Table of change in volume per atom and maximum gap near the Fermi level for point defects in crystals that contain selenium

With PBE in CP2K, we calculate the change in volume per atom and maximum gap near the Fermi level of 7 point defects in crystals that contain selenium and list them below.

| crystal | crystal structure | defect | change in volume (%) | max. gap near the Fermi level (eV) |
|---|---|---|---|---|
| Cd3Te2Se | P31m | 25% As | −3.9 | 0.253 |
| HgSe | P3_221 | Zn-doped, cell of 24 atoms | −2.7 | 0.747 |
| ZnIn2Se4 | I-42m | 25% Si | −2.1 | 0.549 |
| PbSe | rock salt | 6.25% Ag | −2.0 | 0.323 |
| Cd2TeSe | P-4m2 | Ga-doped, cell of 32 atoms | −0.2 | 0.201 |
| ZnCdSe2 | P3m1 | Ga-doped, cell of 32 atoms | 1.4 | 0.321 |
| ZnCdSeS | Pmm2 | Cl-doped, cell of 32 atoms | 2.5 | 0.819 |

Knowing the maximum gap near the Fermi level of a crystal in this table tells us little about its change in volume per atom. PbSe with 6.25% Ag and Ga-doped ZnCdSe2 have nearly the same maximum gap near the Fermi level, 0.323 eV and 0.321 eV, yet their change in volume per atom differs clearly: −2.0 % against 1.4 %. We find the largest maximum gap near the Fermi level for Cl-doped ZnCdSeS, at 0.819 eV, and the smallest maximum gap near the Fermi level for Ga-doped Cd2TeSe, at 0.201 eV.